The table below lists the change in volume per atom and distance to the site's neighbours of 14 silicon-doped crystals, and every value in it was calculated with PET-OMAD-S in UPET.

```
crystal     crystal structure                      defect  change in volume (%)  mean distance to neighbours (Å)
Al3GaInAs5                R3m  Si-doped, cell of 40 atoms                 −0.33                            2.421
Ca3GeO                   Imma  Si-doped, cell of 30 atoms                 −0.14                            3.302
AlIn5N6                  P3m1  Si-doped, cell of 36 atoms                 −2.94                            1.793
InMo6As                  Pm-3  Si-doped, cell of 32 atoms                 −1.48                            2.717
GaAlP2                   P3m1  Si-doped, cell of 36 atoms                  0.60                            2.375
La5Pb3Cl             P6_3/mcm  Si-doped, cell of 36 atoms                 −1.01                            3.507
LiMgSb           half-Heusler  Si-doped, cell of 24 atoms                 −1.73                            2.682
Al2SbAs                 P-4m2  Si-doped, cell of 32 atoms                  0.17                            2.445
AlGa5P6                  C222  Si-doped, cell of 24 atoms                  0.82                            2.364
Al5W                   P6_322  Si-doped, cell of 36 atoms                 −0.45                            2.755
Al5Mo                  P6_322  Si-doped, cell of 36 atoms                 −0.46                            2.764
Cr2AlC               P6_3/mmc  Si-doped, cell of 32 atoms                 −0.71                            2.703
HfC                 rock salt  Si-doped, cell of 54 atoms                  1.87                            2.471
Ta3Al5                 P4/mmm  Si-doped, cell of 32 atoms                 −0.52                            2.815
```

Reading down the column, we find that the change in volume per atom is largest for Si-doped HfC, at 1.87 %, and smallest for Si-doped AlIn5N6, at −2.94 %. It is worth checking whether the distance to the site's neighbours and the change in volume per atom are related, but in this table there is no clear connection between them.